Calculated substitution energy, distance to the site's neighbours and change in volume per atom for 18 arsenic-doped crystals. Method PBE, program unnamed.

| crystal | crystal structure | defect | substitution energy (eV) | mean distance to neighbours (Å) | change in volume (%) |
|---|---|---|---|---|---|
| Si5C | C2/m | As-doped, cell of 36 atoms | -0.7 | 2.1460 | 4.2 |
| Ta2O5 | Cmmm | As-doped, cell of 28 atoms | 6.6 | 2.4702 | 5.4 |
| Ga2InP3 | Cm | As-doped, −3.6% biaxial strain in the (11-20) plane, cell of 24 atoms | 0.2 | 2.4893 | 0.6 |
| SiGe3 | P2/m | As-doped, cell of 32 atoms | 0.4 | 2.5041 | 0.5 |
| Ni4Si3Ge | Pm | As-doped, cell of 32 atoms | 0.6 | 2.5216 | 1.1 |
| Zn3Cd3Se2S4 | P3m1 | As-doped, cell of 36 atoms | 2.3 | 2.5438 | 0.7 |
| SrSi2 | P4_132 | As-doped, cell of 24 atoms | -0.1 | 2.5448 | 1.3 |
| Zn2Cd2Te3Se | R3m | As-doped, cell of 32 atoms | 1.7 | 2.6034 | -0.4 |
| Hg2TeS | P-4m2 | As-doped, −0.5% biaxial strain in the (001) plane, cell of 32 atoms | 0.8 | 2.6106 | 0.3 |
| NiPdSiGe | Pmn2_1 | As-doped, cell of 32 atoms | 0.6 | 2.6138 | 1.0 |
| CdSe | wurtzite | As-doped, cell of 36 atoms | 2.0 | 2.6161 | -0.1 |
| Cd2SeS | Pm | As-doped, cell of 32 atoms | 2.0 | 2.6289 | -0.1 |
| WSiGe | Pmmn | As-doped, cell of 24 atoms | 0.4 | 2.7219 | 0.3 |
| ZrPt3Si4 | Pm | As-doped, cell of 32 atoms | 0.2 | 2.7801 | 0.9 |
| HfTiNi2Sn2 | Pmn2_1 | As-doped, cell of 24 atoms | -0.2 | 2.8037 | -1.6 |
| PbSe | rock salt | As-doped, cell of 32 atoms | 1.7 | 3.0367 | -0.8 |
| InBTeF4 | F-43m | As-doped, cell of 28 atoms | 1.4 | 3.1527 | -0.6 |
| La5Sb3 | P6_3/mcm | As-doped, cell of 32 atoms | -0.1 | 3.4686 | -1.0 |

Crystals with a larger distance to the site's neighbours mostly have a smaller change in volume per atom. As-doped ZrPt3Si4 and As-doped Zn2Cd2Te3Se go against the trend. Distance to the site's neighbours: 2.7801 Å and 2.6034 Å. Change in volume per atom: 0.9 % and -0.4 %, so the change in volume per atom of As-doped ZrPt3Si4 is larger.

As-doped SrSi2 against As-doped Ga2InP3 is a further case. The distance to the site's neighbours of As-doped SrSi2 is larger (2.5448 Å against 2.4893 Å), while its change in volume per atom, at 1.3 %, is larger than the 0.6 % found for As-doped Ga2InP3. As-doped Ta2O5 and As-doped Ga2InP3 match closely in distance to the site's neighbours (2.4702 Å vs 2.4893 Å) while differing in change in volume per atom (5.4 % vs 0.6 %). The defects are neutral. Their energies refer to atoms exchanged with the pure elements.